Calculated values of minimum direct gap and electron affinity for 14 films that contain magnesium follow. Method: PBE0@PBE. Program: GPAW 26.7.0. Geometries come from an earlier relaxation with PBE.

| crystal | crystal structure | film | minimum direct gap (eV) | electron affinity (eV) |
|---|---|---|---|---|
| MgHf2O5(001) | Cmcm | 15.7 Å | 6.194 | 1.2 |
| Mg2SO(110) | P4/mmm | 4.9 Å | 5.171 | 2.1 |
| MgO(110) | rock salt | 15.0 Å | 4.396 | 2.0 |
| MgZnSeS(11-20) | P3m1 | 8.1 Å | 4.303 | 3.0 |
| MgZnCdTe3(11-20) | P3m1 | 4.5 Å | 3.763 | 2.7 |
| MgZnTe2(11-20) | P3m1 | 6.7 Å | 3.758 | 2.7 |
| MgSiN2(11-20) | P3m1 | 7.8 Å | 3.710 | 2.4 |
| Mg3Zn2O5(001) | Immm | 22.7 Å | 3.648 | 3.9 |
| MgZnO2(11-20) | R-3m | 6.1 Å | 3.458 | 3.2 |
| SrMgS2(001) | – | 12 Å, Mg at the surface | 3.458 | 3.7 |
| MgZnCd2Te4(010) | Cm | 6.9 Å | 3.089 | 3.1 |
| MgCdTe2(11-20) | R3m | 13.9 Å | 3.030 | 3.4 |
| Mg2PBr(11-20) | R3m | 8.5 Å | 2.679 | 3.5 |
| MgCd2O3(10-10) | P-3m1 | 5.6 Å | 2.582 | 4.6 |

A larger electron affinity mostly goes with a smaller minimum direct gap in this table. One case against the trend: for MgZnSeS(11-20) the electron affinity is 3.0 eV and the minimum direct gap is 4.303 eV, for MgSiN2(11-20) the electron affinity is 2.4 eV and the minimum direct gap is 3.710 eV. The larger electron affinity here comes with the larger minimum direct gap.